# Crystals that contain selenium: calculated volume per atom and formation energy

For 8 crystals that contain selenium, we calculated the volume per atom and formation energy with MACE-MPA-0+D3(BJ), using MACE, and collect the results in the following table.

| crystal | volume per atom (Å³) | formation energy (eV/atom) |
|---|---|---|
| Cu8Se3O (F-43m) | 20.1 | 0.174 |
| WMo3Se8 (Imm2) | 20.5 | -0.676 |
| Sc2Se3 (C2/m) | 23.4 | -1.714 |
| As4TeSe4O (Cm) | 23.4 | -0.208 |
| Zn2CdSe3 (P6_3mc) | 24.7 | -0.632 |
| GeSn3Se8 (P-3m1) | 24.8 | -0.350 |
| CdHg4Se5 (I-4m2) | 29.6 | -0.268 |
| Bi3SbTe4Se2 (Pm) | 31.6 | -0.283 |

The volume per atom does not follow the formation energy in any obvious way here. At the two ends of the range in volume per atom are Bi3SbTe4Se2, with 31.6 Å³, and Cu8Se3O, with 20.1 Å³.